**Computed minimum direct gaps for crystals that contain arsenic**

Using WC as implemented in GPAW 26.7.0, we computed the minimum direct gaps of 13 crystals that contain arsenic. The table below summarizes these values. Before these calculations, the structures had been relaxed with PBEsol. The mean atomic mass in the table is not a calculated result, but follows directly from the chemical formula.

| crystal | structure | mean atomic mass (u) | minimum direct gap (eV) |
|---|---|---|---|
| Al2InSb2As | Cm | 81.2 | 0.53 |
| Ag5AsS4 | Cmc2_1 | 74.3 | 0.71 |
| AlIn2As2P | P3m1 | 72.9 | 0.44 |
| Ga3SbAsP | Cm | 72.8 | 0.36 |
| Ga3As2P | Pmn2_1 | 65.0 | 0.81 |
| GaAlAs2 | I-42d | 61.6 | 1.18 |
| Ga2AsP | F-43m | 61.3 | 0.99 |
| BiAsO4 | I4_1/a | 58.0 | 2.85 |
| K2NaGaAs2 | Ibam | 53.5 | 0.92 |
| B4Sb2AsP | I-42m | 49.1 | 0.82 |
| Al2AsP | P3m1 | 40.0 | 2.01 |
| Al2BAsP2 | P3m1 | 33.6 | 1.20 |
| CaAs2O6 | P-31m | 31.8 | 3.87 |

The values of the minimum direct gap span from 0.36 eV, found for Ga3SbAsP, to 3.87 eV, found for CaAs2O6. In general, the mean atomic mass is lower where the minimum direct gap is larger, although the trend is not strict. The trend does not hold for GaAlAs2 and B4Sb2AsP. Although the minimum direct gap of GaAlAs2, 1.18 eV, is larger than that of B4Sb2AsP, 0.82 eV, its mean atomic mass is higher, at 61.6 u against 49.1 u. Averaged over the 3 crystals that contain antimony, the minimum direct gap is 0.57 eV, compared with 1.50 eV for the remaining ones. GaAlAs2 and Al2BAsP2 have nearly the same minimum direct gap (1.18 eV and 1.20 eV), but their mean atomic mass differs clearly, at 61.6 u and 33.6 u.